Table of outward shift of the neighbours, defect formation energy and maximum shift of a host atom for point defects in crystals that contain cadmium

The table lists the outward shift of the neighbours, defect formation energy and maximum shift of a host atom of 17 point defects in crystals that contain cadmium, as calculated with PBEsol in VASP.

| crystal | crystal structure | defect | mean outward shift of neighbours (Å) | defect formation energy (eV) | max. shift of a host atom (Å) |
|---|---|---|---|---|---|
| Mg2ZnCdS4 | R3m | Mg-on-Zn antisite, cell of 32 atoms | 0.08 | -1.30 | 0.08 |
| In2CdO4 | spinel | Cd vacancy, cell of 27 atoms | 0.11 | 5.80 | 0.12 |
| ZnCdHgSe3 | Imm2 | Zn vacancy, cell of 29 atoms | -0.09 | 2.95 | 0.12 |
| ZnCd3Te3Se | R3m | Cd-on-Zn antisite, cell of 32 atoms | 0.12 | 0.00 | 0.16 |
| Mg6ZnCdO8 | P4/mmm | Mg vacancy (site 3 of 3), cell of 31 atoms | 0.15 | 6.50 | 0.16 |
| CdZnS2 | P-4m2 | Cd-on-Zn antisite, cell of 32 atoms | 0.17 | 0.39 | 0.17 |
| MgZn2CdS4 | Amm2 | Cd vacancy, cell of 31 atoms | -0.16 | 3.91 | 0.17 |
| Zn3CdO4 | P3m1 | Cd vacancy, cell of 31 atoms | 0.03 | 4.37 | 0.18 |
| Cd2AsI | R3m | Cd vacancy (4-fold site), cell of 27 atoms | 0.20 | 0.85 | 0.20 |
| ZnCdSeS | Pmc2_1 | Zn vacancy, cell of 31 atoms | -0.10 | 3.53 | 0.24 |
| Mg4ZnCdAs4 | P1 | Cd-on-As antisite (next to 1 Cd, 4 Mg and 2 Zn), cell of 30 atoms | 0.05 | 2.12 | 0.29 |
| MgCdTe2 | P3m1 | Cd vacancy, cell of 35 atoms | -0.26 | 2.81 | 0.31 |
| In2CdSnO4 | Pmm2 | Sn-on-Cd antisite, cell of 32 atoms | -0.21 | -0.02 | 0.35 |
| ZnCdSiO4 | I2_12_12_1 | Si-on-Cd antisite, cell of 28 atoms | -0.40 | 0.61 | 0.61 |
| Zn2Cd2SeS3 | Pm | S vacancy (site 1 of 3), cell of 31 atoms | -0.30 | 2.10 | 0.62 |
| Zn3Cd3Te5Se | P3m1 | Cd-on-Te antisite (site 5 of 5), cell of 36 atoms | -0.05 | 2.48 | 0.87 |
| Cd2PI | P3m1 | P vacancy, cell of 35 atoms | -0.37 | 0.73 | 2.50 |

The largest outward shift of the neighbours in the table is found for the Cd vacancy in Cd2AsI (0.20 Å), the smallest for the Si-on-Cd antisite in ZnCdSiO4 (-0.40 Å). As a rule, crystals whose outward shift of the neighbours is larger have a smaller maximum shift of a host atom. An exception is formed by the Cd vacancy in Cd2AsI and the Zn vacancy in ZnCdHgSe3: the Cd vacancy in Cd2AsI has the larger outward shift of the neighbours (0.20 Å against -0.09 Å), yet its maximum shift of a host atom is larger (0.20 Å against 0.12 Å). A similar exception is presented by the Cd-on-As antisite in Mg4ZnCdAs4 in comparison with the Cd vacancy in MgZn2CdS4. Although a larger outward shift of the neighbours is computed for the Cd-on-As antisite in Mg4ZnCdAs4 (0.05 Å, against -0.16 Å for the Cd vacancy in MgZn2CdS4), a maximum shift of a host atom of 0.29 Å is obtained, which is larger than the value of 0.17 Å for the Cd vacancy in MgZn2CdS4.

Defect energies are stated for neutral defects, with atoms exchanged with the pure elements.